Calculations with LAK in VASP provide the ionisation energy, minimum direct gap and electron affinity of the 10 films with (010) faces compiled below. Before these calculations, all structures were relaxed with PBEsol.

\begin{tabular}{lrrrrr}
\hline
crystal & crystal structure & film & ionisation energy (eV) & minimum direct gap (eV) & electron affinity (eV) \\
\hline
AlGa2SbAs2(010) & Imm2 & 10.3 Å & 4.9 & 1.3 & 4.010 \\
Zn3HgS4(010) & Cm & 5.8 Å & 6.4 & 2.7 & 3.660 \\
SnPb4Se5(010) & R-3m & 8.6 Å & 4.6 & 1.2 & 3.434 \\
AgPS3(010) & C2/m & 6.7 Å & 6.0 & 2.3 & 3.725 \\
GeSnO4(010) & Cmmm & 13.1 Å & 7.8 & 1.7 & 6.197 \\
Al2GaInSb4(010) & Cm & 11.0 Å & 4.8 & 1.1 & 3.957 \\
ZrHfO4(010) & P2\_1/m & 7.1 Å & 6.2 & 4.1 & 2.084 \\
ZrTiO4(010) & P2/c & 10.2 Å & 8.4 & 3.9 & 4.664 \\
AgBi2S3Cl(010) & P2\_1/m & 6.0 Å & 5.6 & 1.3 & 4.293 \\
ZnGeN2(010) & Pna2\_1 & 9.6 Å & 6.2 & 2.2 & 4.095 \\
\hline
\end{tabular}

Among the entries, the largest minimum direct gap belongs to ZrHfO4(010), at 4.1 eV, and the smallest to Al2GaInSb4(010), at 1.1 eV. For the majority of entries, a higher ionisation energy is accompanied by a larger minimum direct gap. Comparing GeSnO4(010) with ZrHfO4(010) gives a counterexample. The ionisation energy of GeSnO4(010) (7.8 eV) exceeds that of ZrHfO4(010) (6.2 eV), while the minimum direct gap of GeSnO4(010) (1.7 eV) is smaller than that of ZrHfO4(010) (4.1 eV). A mean minimum direct gap of 3.2 eV is found for the 3 crystals that contain oxygen, against 1.7 eV for the rest.